The following band gaps of 12 crystals that contain tin come from calculations I ran in VASP with HSE06. All structures used here had first been relaxed with PBEsol. The mean atomic mass needs no calculation. I derived it from the formula of each crystal.

| crystal | mean atomic mass (u) | band gap (eV) |
|---|---|---|
| CsRbSnF6 (P3m1) | 50 | 7.85 |
| Hf2SiSnO8 (Pm) | 53 | 4.57 |
| Zr2SnPb3O9 (Pm) | 71 | 3.92 |
| CdSnO3 (R32) | 56 | 2.07 |
| BaAl2SnO6 (R32) | 41 | 1.66 |
| Ca2Sn (antifluorite) | 66 | 1.05 |
| Si7Sn (Pmm2) | 39 | 0.84 |
| ZrPdSn (half-Heusler) | 105 | 0.70 |
| SiGe2Sn (P-4m2) | 73 | 0.61 |
| GeSnTe2 (Fd-3m) | 112 | 0.34 |
| HfSnSe3S (P1) | 94 | 0.33 |
| Hg2SnS3 (P-3m1) | 103 | 0.00 |

Crystals with a larger band gap mostly have a lower mean atomic mass. Zr2SnPb3O9 goes against this. Its band gap is larger than that of Si7Sn (3.92 eV against 0.84 eV), yet its mean atomic mass is higher (71 u against 39 u). The band gap is largest for CsRbSnF6 and smallest for Hg2SnS3.